This table gives calculated values of formation energy, net spin moment per atom and density for 7 crystals that contain sulfur. The calculations were done with PBEsol in VASP.

```
crystal             formation energy (eV/atom)  net moment per atom (μB)  density (g/cm³)
CdFe4P4S (I4/mmm)                         0.13                      0.33              4.8
TlFeNiTeS (C222_1)                       −0.24                      0.41              7.8
GaMo4S8 (F-43m)                          −0.87                      0.04              5.2
ZrCrAgS4 (P2_1/m)                        −0.92                      0.39              4.8
Mn2SO (P-4m2)                            −1.01                      0.00              4.5
Ba2CeMoS6 (P4/mmm)                       −1.42                      0.14              4.6
Eu4Se3S (Pm-3m)                          −2.12                      3.47              7.1
```

In this table, the formation energy and the density show no clear relation to each other. The formation energy ranges from −2.12 eV/atom for Eu4Se3S up to 0.13 eV/atom for CdFe4P4S.